Each row of the table is one of 9 crystals of three elements. The columns give the maximum zone-centre phonon frequency without LO shift, minimum optical phonon frequency and mean nearest-neighbour distance. These are results of PBEsol calculations in Quantum ESPRESSO.

| crystal | max. phonon at Γ, no LO shift (cm⁻¹) | min. optical phonon at Γ (cm⁻¹) | mean nearest-neighbour distance (Å) |
|---|---|---|---|
| ZrFe2Si2 (I4/mmm) | 468 | 161.67 | 2.36 |
| ScGaO3 (R-3) | 652 | 172.34 | 1.97 |
| ScNiSb (half-Heusler) | 248 | 206.28 | 2.61 |
| Hg2IBr (I4mm) | 196 | 27.83 | 2.63 |
| La3ScN (Pm-3m) | 259 | 74.80 | 2.76 |
| Al2BAs3 (I-4m2) | 582 | 80.83 | 2.30 |
| SrCa3F8 (Pm-3m) | 391 | 109.65 | 2.37 |
| Li2GaRh (F-43m) | 443 | 184.87 | 2.56 |
| ZnCuO2 (P3m1) | 485 | 76.00 | 1.94 |

- No crystal in the table has a mean nearest-neighbour distance above that of La3ScN, which is 2.76 Å. No crystal has one below that of ZnCuO2, which is 1.94 Å.
- Compare the maximum zone-centre phonon frequency without LO shift with the mean nearest-neighbour distance. Where the maximum zone-centre phonon frequency without LO shift is higher, the mean nearest-neighbour distance tends to be smaller.
- Compare ScGaO3 with ZnCuO2. ScGaO3 has a maximum zone-centre phonon frequency without LO shift of 652 cm⁻¹, ZnCuO2 one of 485 cm⁻¹. Still, ScGaO3 has a larger mean nearest-neighbour distance, with 1.97 Å against 1.94 Å.